The following entries cover 8 crystals that contain tantalum. Their reflectance at 589 nm and onset of strong absorption are calculated values, obtained with r2SCAN (shifted to the DD-RSH-CAM gap) in VASP. The mean atomic mass requires no calculation beyond the formula itself.

\begin{tabular}{lrrrr}
\hline
crystal & structure & reflectance at 589 nm (\%) & onset of absorption above 10 per μm (eV) & mean atomic mass (u) \\
\hline
TaNbIn2O8 & P2 & 11.4 & 6.41 & 52.62 \\
Li2TaBiO6 & R3 & 13.8 & 4.32 & 49.98 \\
Y2TaNbO8 & P2 & 11.2 & 6.91 & 48.30 \\
Sr2TaAlO6 & P4/mmm & 10.2 & 6.14 & 47.92 \\
Sr2TaAlO6 & Fm-3m & 9.9 & 7.05 & 47.92 \\
Sc2TaNbO8 & P2 & 12.1 & 6.57 & 40.98 \\
TaNbAl2O8 & P2 & 11.4 & 6.36 & 37.98 \\
Li3TaO4 & I-43m & 8.5 & 8.07 & 33.22 \\
\hline
\end{tabular}

Crystals with a higher onset of strong absorption tend to have a lower reflectance at 589 nm, although the relation is not strict. Compared with Sr2TaAlO6 (P4/mmm), Sc2TaNbO8 has the higher onset of strong absorption (6.57 eV against 6.14 eV) and yet the higher reflectance at 589 nm (12.1 % against 10.2 %). At one end of the range stands Li2TaBiO6, with a reflectance at 589 nm of 13.8 %. At the other stands Li3TaO4, with 8.5 %.